Mean nearest-neighbour distance, band gap and density across crystals of space group C2/m

Calculated values of mean nearest-neighbour distance, band gap and density for 12 crystals of space group C2/m follow. All runs used r2SCAN in VASP.

```
crystal       mean nearest-neighbour distance (Å)  band gap (eV)  density (g/cm³)
Na6HgSn2                                     3.03          0.000             3.71
Si3Pb2                                       2.49          0.000             6.13
Ca2AgO3                                      2.23          0.000             4.82
In                                           3.08          0.000             7.06
Al3Cu3Ir2                                    2.47          0.000            10.40
Zr5HfN6                                      2.27          0.000             8.30
Ta4WMo3N8                                    2.19          0.000            13.03
Ti2V2CN                                      2.02          0.000             5.29
KHgSe                                        2.94          0.923             5.69
Y6ScInN8                                     2.39          0.924             5.96
ThTi2O6                                      1.94          3.445             6.04
Cs3Mg3Br7Cl2                                 2.83          4.694             3.85
```

No clear trend links density and mean nearest-neighbour distance across these crystals. The mean nearest-neighbour distance ranges from 1.94 Å for ThTi2O6 to 3.08 Å for In.